Computed minimum optical phonon frequency, volume per atom, maximum zone-centre phonon frequency without LO shift and shear modulus for crystals of space group Cm that contain oxygen

Using MACE at the MACE-MPA-0+D3(BJ) level, we obtained the minimum optical phonon frequency, volume per atom, maximum zone-centre phonon frequency without LO shift and shear modulus of 11 crystals of space group Cm that contain oxygen, as listed below.

```
crystal     min. optical phonon at Γ (cm⁻¹)  volume per atom (Å³)  max. phonon at Γ, no LO shift (cm⁻¹)  shear modulus (GPa)
CdSn5O6                                44.1                 18.01                                 455.3                   17
Zr3HfO8                                79.4                 15.05                                 789.9                   46
Sc2HfSiO7                              87.2                 13.09                                 987.1                   43
HfTi2Pb3O9                             30.9                 13.30                                 798.9                   30
MgZnCd2O4                              62.3                 14.19                                 547.3                   26
Sc2SiGeO7                              92.0                 12.13                                1027.9                   59
ZnSn5O6                                43.2                 18.06                                 528.2                   17
KLaC2O6                                75.2                 13.86                                1603.0                   19
Ti3VO8                                103.1                 12.03                                 810.2                   54
Mg2TiSiO6                             136.9                  9.90                                 893.4                   63
HfIn2GeO7                              73.5                 14.33                                 882.1                   38
```

- At 18.06 Å³, the volume per atom of ZnSn5O6 is the largest in the table. That of Mg2TiSiO6, 9.90 Å³, is the smallest.
- With few exceptions, the volume per atom is smaller where the shear modulus is higher.
- One departure from this trend involves Zr3HfO8 and HfTi2Pb3O9: although the shear modulus of Zr3HfO8 is higher (46 GPa versus 30 GPa), its volume per atom, 15.05 Å³, is larger than that of HfTi2Pb3O9, 13.30 Å³.
- For the 3 entries that contain silicon, the mean volume per atom is 11.71 Å³, against 14.85 Å³ for the others.

It should be kept in mind that calculations of this kind say nothing about whether all of these crystals can be made. Several exist only on paper.